Table of mean nearest-neighbour distance, band gap and density for crystals of space group P-43m

The table below lists the mean nearest-neighbour distance, band gap and density of 7 crystals of space group P-43m, calculated with PBEsol in the unnamed code.

| crystal | mean nearest-neighbour distance (Å) | band gap (eV) | density (g/cm³) |
|---|---|---|---|
| ZrHf3O8 | 2.09 | 4.26 | 9.61 |
| Pt4Si5Ge3 | 2.51 | 0.00 | 9.44 |
| Ti4PdPt3Ge4 | 2.55 | 0.87 | 9.44 |
| V4Fe4BiSb3 | 2.48 | 0.27 | 8.73 |
| V4Fe4BiAs3 | 2.37 | 0.21 | 8.38 |
| HgPb3S4 | 2.67 | 0.00 | 6.10 |
| Zn3GaN4 | 1.94 | 0.00 | 5.81 |

There is a broad tendency for a higher density to go with a larger band gap. For Pt4Si5Ge3 and V4Fe4BiAs3 the pattern is reversed: Pt4Si5Ge3 has the higher density (9.44 g/cm³ vs 8.38 g/cm³) but the smaller band gap (0.00 eV vs 0.21 eV).